Below are lattice parameter a and formation energy for 8 crystals of space group P-3 that contain arsenic. The values were computed with PBE, using VASP. Mean atomic mass is fixed by the formula and is not a calculated quantity.

| crystal | a (Å) | mean atomic mass (u) | formation energy (eV/atom) |
|---|---|---|---|
| Ag2SnAs2S6 | 6.48 | 61.5 | -0.16 |
| Tl2SnAs2S6 | 6.77 | 79.1 | -0.31 |
| Nd2Mn12As7 | 9.97 | 70.1 | -0.32 |
| Y2Mn12As7 | 9.92 | 64.8 | -0.34 |
| Ca2Co12As7 | 9.42 | 62.5 | -0.38 |
| TiTl2As2S6 | 6.60 | 72.6 | -0.54 |
| K2SnAs2S6 | 6.78 | 49.0 | -0.60 |
| HfTl2As2S6 | 6.74 | 84.5 | -0.62 |

The data show no clear dependence of lattice parameter a on mean atomic mass. The 5 crystals that contain sulfur have a mean lattice parameter a of 6.67 Å, the others one of 9.77 Å. For Ag2SnAs2S6 and Ca2Co12As7, mean atomic mass is almost the same (61.5 u, 62.5 u), while lattice parameter a is clearly not (6.48 Å, 9.42 Å). Of the crystals listed, Nd2Mn12As7 has the largest lattice parameter a and Ag2SnAs2S6 the smallest.